**Computed formation energy and density of states at the Fermi level for crystals of two elements**

Here are 9 crystals of two elements. Their formation energy and density of states at the Fermi level were calculated with r2SCAN+rVV10 in VASP.

```
crystal	formation energy (eV/atom)	DOS at the Fermi level (states/eV per atom)
TaN (WC type)	-1.43	0.027
TaN (P-62m)	-1.44	0.084
MnNi3 (Cu3Au type)	-0.21	0.440
TiN (rock salt)	-2.06	0.405
TaN (NiAs type)	-1.16	0.262
HfN (rock salt)	-2.07	0.295
TaN (wurtzite)	-0.98	0.188
TaN (zinc blende)	-0.89	0.654
ZrN (rock salt)	-2.07	0.323
```

At 0.654 states/eV per atom, the density of states at the Fermi level of TaN (zinc blende) is the highest here. The density of states at the Fermi level of TaN (WC type), 0.027 states/eV per atom, is the lowest. Here the density of states at the Fermi level and the formation energy look unrelated.